## Table of mean nearest-neighbour distance, minimum direct gap and formation energy for crystals of space group R3c

Listed below are 9 crystals of space group R3c with their mean nearest-neighbour distance, minimum direct gap and formation energy. The values were calculated in SIESTA 5.4.2 at the LDA level.

\begin{tabular}{lrrr}
\hline
crystal & mean nearest-neighbour distance (Å) & minimum direct gap (eV) & formation energy (eV/atom) \\
\hline
LiBiO3 & 2.0140 & 0.74 & -1.5401 \\
NaNbO3 & 1.9942 & 2.58 & -3.0025 \\
NaTaSe3 & 2.5036 & 0.64 & -0.7345 \\
CrBiO3 & 2.0253 & 0.83 & -1.9942 \\
ScCrO3 & 1.9509 & 1.31 & -3.2260 \\
CrSbO3 & 1.9940 & 1.16 & -1.9131 \\
AlBiO3 & 1.9850 & 2.67 & -2.5241 \\
NaBiO3 & 2.1380 & 0.54 & -1.4286 \\
Na3AsS3 & 2.5104 & 2.24 & -0.9867 \\
\hline
\end{tabular}

Of the crystals in the table, NaTaSe3 had the highest formation energy, at -0.7345 eV/atom, and ScCrO3 the lowest, at -3.2260 eV/atom. The mean nearest-neighbour distance tended to follow the formation energy. Crystals whose formation energy was higher generally showed a larger mean nearest-neighbour distance. The tendency did not hold for LiBiO3 and CrBiO3. LiBiO3 had a formation energy of -1.5401 eV/atom and a mean nearest-neighbour distance of 2.0140 Å, while CrBiO3 had -1.9942 eV/atom and 2.0253 Å, so the higher formation energy came with the smaller mean nearest-neighbour distance.